Listed below are the substitution energy, distance to the site's neighbours and change in volume per atom of 6 manganese-doped crystals that contain rhodium. All values are calculated, with MACE-MPA-0 as the method and MACE 0.3.16 as the program.

| crystal | crystal structure | defect | substitution energy (eV) | mean distance to neighbours (Å) | change in volume (%) |
|---|---|---|---|---|---|
| Ti2Al2RhRu3 | P4/mmm | Mn-doped, cell of 32 atoms | 1.1 | 2.817 | -0.5 |
| AlAgRhRu | F-43m | Mn-doped, cell of 32 atoms | -0.7 | 2.711 | 0.4 |
| AlRh | CsCl type | Mn-doped, cell of 32 atoms | 1.4 | 2.638 | 0.4 |
| Al4RhIr | P4/mmm | Mn-doped, cell of 24 atoms | 1.6 | 2.567 | -0.5 |
| Al2CoRh | P4/mmm | Mn-doped, cell of 32 atoms | 1.7 | 2.532 | -0.4 |
| Rh3Pb2Se2 | R-3m | Mn-doped, cell of 28 atoms | 0.8 | 2.880 | -1.5 |

At the upper end of the range, Mn-doped Al2CoRh reaches a substitution energy of 1.7 eV. At the lower end stands Mn-doped AlAgRhRu, with -0.7 eV. Where the substitution energy is higher, the distance to the site's neighbours is usually smaller. This does not hold for Mn-doped Ti2Al2RhRu3 and Mn-doped AlAgRhRu. The substitution energy is 1.1 eV for Mn-doped Ti2Al2RhRu3 and -0.7 eV for Mn-doped AlAgRhRu, while the distance to the site's neighbours is 2.817 Å and 2.711 Å, so the distance to the site's neighbours of Mn-doped Ti2Al2RhRu3 is larger.

The defects are neutral, and their energies refer to atoms exchanged with the pure elements.